### Crystals of space group P3m1: formation energy and electronic permittivity

The following 6 crystals of space group P3m1 were calculated with r2SCAN in the unnamed plane-wave code, and the table gives their formation energy and electronic permittivity.

| crystal | formation energy (eV/atom) | electronic relative permittivity |
|---|---|---|
| AlAgSe2 | −0.646 | 8.2 |
| InAlN2 | −0.736 | 5.6 |
| Al2InN3 | −0.991 | 5.2 |
| ZnS | −0.997 | 5.4 |
| LiCuIBr | −1.040 | 4.0 |
| MgCdSeS | −1.165 | 4.9 |

In general, the formation energy is higher where the electronic permittivity is higher. The relation is a tendency, not a rule. The tendency does not hold for ZnS compared with Al2InN3. With a higher electronic permittivity (5.4, against 5.2 for Al2InN3), ZnS has a lower formation energy, −0.997 eV/atom against −0.991 eV/atom. At the upper end of the formation energy range is AlAgSe2 with −0.646 eV/atom. At the lower end is MgCdSeS with −1.165 eV/atom.